The table below lists the maximum gap near the Fermi level, distance to the site's neighbours and change in volume per atom of 10 point defects in crystals that contain arsenic, all of which I calculated with r2SCAN in VASP.

| crystal | crystal structure | defect | max. gap near the Fermi level (eV) | mean distance to neighbours (Å) | change in volume (%) |
|---|---|---|---|---|---|
| InAs | zinc blende | Ca-doped, cell of 32 atoms | 0.26 | 2.817 | 1.506 |
| AlInAs2 | I-42d | 25% Pb | 0.27 | 2.801 | 2.564 |
| CdAs2 | I4_122 | Al-doped, cell of 24 atoms | 0.41 | 2.583 | -1.144 |
| Al2InSbAs2 | P3m1 | 25% Se | 0.50 | 2.676 | -1.271 |
| AlGa5As6 | Pm | Hg-doped, cell of 24 atoms | 0.63 | 2.588 | 1.654 |
| Al7Sb6As | R3m | 3.57% Zn | 0.73 | 2.624 | -0.214 |
| B3AsP2 | Imm2 | Te-doped, cell of 30 atoms | 1.21 | 2.219 | 1.985 |
| AlGaAsP | Pmm2 | 25% Zn | 1.27 | 2.392 | -0.491 |
| AgHgAsS3 | Cc | 16.7% Li | 1.53 | 2.522 | -1.986 |
| Cs2Al2As2O7 | Imm2 | Cl-doped, cell of 26 atoms | 3.70 | 2.315 | 5.743 |

No crystal here exceeds the maximum gap near the Fermi level of Cl-doped Cs2Al2As2O7, which is 3.70 eV, and none falls below that of Ca-doped InAs, which is 0.26 eV. I see a general tendency for the maximum gap near the Fermi level to be smaller in crystals whose distance to the site's neighbours is larger. The tendency does not hold for Al7Sb6As with 3.57% Zn and Al-doped CdAs2: with 2.624 Å the distance to the site's neighbours of Al7Sb6As with 3.57% Zn is larger than the 2.583 Å of Al-doped CdAs2, while the maximum gap near the Fermi level of Al7Sb6As with 3.57% Zn, 0.73 eV, is larger than that of Al-doped CdAs2, 0.41 eV. Among the crystals that contain indium, 3 in all, the maximum gap near the Fermi level averages 0.34 eV. The remaining crystals average 1.35 eV.